For 15 point defects in crystals that contain oxygen I give here the density of states near the Fermi level and maximum atomic spin moment. The values come from my own calculations with r2SCAN, run in the unnamed code. Before these calculations I relaxed the crystal structures with a different method, PBE.

```
crystal    crystal structure                                     defect  DOS within 0.4 eV of the Fermi level (states/eV per atom)  max. spin moment of an atom (μB)
Sr2MgReO6              Fm-3m                  S-doped, cell of 40 atoms                                                       0.24                               0.5
ZnCuO2                 P-4m2                 Al-doped, cell of 32 atoms                                                       0.43                               0.6
Cu4SiGeO8                I-4                                    12.5% N                                                       0.25                               0.6
TiAlO3                   R-3                 Zr-doped, cell of 40 atoms                                                       0.15                               0.8
TiVO4                     Pc           O interstitial, cell of 37 atoms                                                       0.16                               0.9
TiV3O8                  Cmmm                 Cl-doped, cell of 24 atoms                                                       0.21                               1.0
Sr2HfRuO6               C2/m                 La-doped, cell of 40 atoms                                                       0.25                               1.0
VO2                 P4_2/mnm                  W-doped, cell of 24 atoms                                                       0.36                               1.1
TiRuO4                  Cmmm                 In-doped, cell of 24 atoms                                                       0.25                               1.3
BaSrRu2O6               Imm2  O vacancy (site 1 of 3), cell of 29 atoms                                                       0.30                               1.5
Ti3WO8                  Cmmm                  V-doped, cell of 24 atoms                                                       0.34                               1.6
GeFe2O4               spinel                 Ga-doped, cell of 28 atoms                                                       0.34                               3.5
MnIn2FeO6              P-6m2                 Hg-doped, cell of 30 atoms                                                       0.14                               3.7
VMnB2O6                  R-3                 In-doped, cell of 40 atoms                                                       0.25                               3.9
Fe2TeO6             P4_2/mnm           F interstitial, cell of 37 atoms                                                       0.14                               3.9
```

In this table the density of states near the Fermi level and the maximum atomic spin moment show no clear relation.